For 14 crystals of space group F222, the longitudinal speed of sound, Poisson's ratio, lattice parameter b and shear modulus given below were obtained from PET-OMAD-S calculations performed with UPET.

```json
[
  {"crystal": "TiNbSi4", "longitudinal speed of sound (km/s)": 7.75, "Poisson's ratio": 0.20, "b (Å)": 8.259, "shear modulus (GPa)": 111.8},
  {"crystal": "HfTaSi4", "longitudinal speed of sound (km/s)": 5.91, "Poisson's ratio": 0.21, "b (Å)": 8.391, "shear modulus (GPa)": 110.9},
  {"crystal": "TiVSi2Ge2", "longitudinal speed of sound (km/s)": 6.93, "Poisson's ratio": 0.20, "b (Å)": 8.248, "shear modulus (GPa)": 107.7},
  {"crystal": "TiTaSi2Ge2", "longitudinal speed of sound (km/s)": 6.04, "Poisson's ratio": 0.21, "b (Å)": 8.435, "shear modulus (GPa)": 107.4},
  {"crystal": "HfNbSi4", "longitudinal speed of sound (km/s)": 6.41, "Poisson's ratio": 0.21, "b (Å)": 8.400, "shear modulus (GPa)": 106.5},
  {"crystal": "TiNbSi2Ge2", "longitudinal speed of sound (km/s)": 6.64, "Poisson's ratio": 0.20, "b (Å)": 8.440, "shear modulus (GPa)": 104.7},
  {"crystal": "TiNbGe4", "longitudinal speed of sound (km/s)": 5.81, "Poisson's ratio": 0.21, "b (Å)": 8.572, "shear modulus (GPa)": 94.5},
  {"crystal": "HfTiSi4", "longitudinal speed of sound (km/s)": 6.36, "Poisson's ratio": 0.22, "b (Å)": 8.366, "shear modulus (GPa)": 91.0},
  {"crystal": "ZrHfSi4", "longitudinal speed of sound (km/s)": 5.95, "Poisson's ratio": 0.23, "b (Å)": 8.528, "shear modulus (GPa)": 81.4},
  {"crystal": "ScTaAl2As2", "longitudinal speed of sound (km/s)": 5.48, "Poisson's ratio": 0.24, "b (Å)": 8.729, "shear modulus (GPa)": 73.9},
  {"crystal": "ScTaIn2As2", "longitudinal speed of sound (km/s)": 4.52, "Poisson's ratio": 0.28, "b (Å)": 9.081, "shear modulus (GPa)": 55.2},
  {"crystal": "ScTaCd2As2", "longitudinal speed of sound (km/s)": 4.18, "Poisson's ratio": 0.35, "b (Å)": 8.938, "shear modulus (GPa)": 37.0},
  {"crystal": "CdHgP4", "longitudinal speed of sound (km/s)": 3.84, "Poisson's ratio": 0.29, "b (Å)": 10.837, "shear modulus (GPa)": 24.1},
  {"crystal": "CdHgAs4", "longitudinal speed of sound (km/s)": 3.02, "Poisson's ratio": 0.31, "b (Å)": 11.281, "shear modulus (GPa)": 16.7}
]
```

Crystals with a higher longitudinal speed of sound tend to have a smaller lattice parameter b. Not all crystals follow this pattern. The longitudinal speed of sound is higher for TiNbSi2Ge2 (6.64 km/s) than for HfTaSi4 (5.91 km/s), whereas the lattice parameter b of TiNbSi2Ge2 (8.440 Å) is larger than that of HfTaSi4 (8.391 Å).

The lattice parameter b is largest for CdHgAs4 (11.281 Å) and smallest for TiVSi2Ge2 (8.248 Å). Down the group, the lattice parameter b does not change monotonically: TiVSi2Ge2 8.248 Å, TiNbSi2Ge2 8.440 Å, TiTaSi2Ge2 8.435 Å.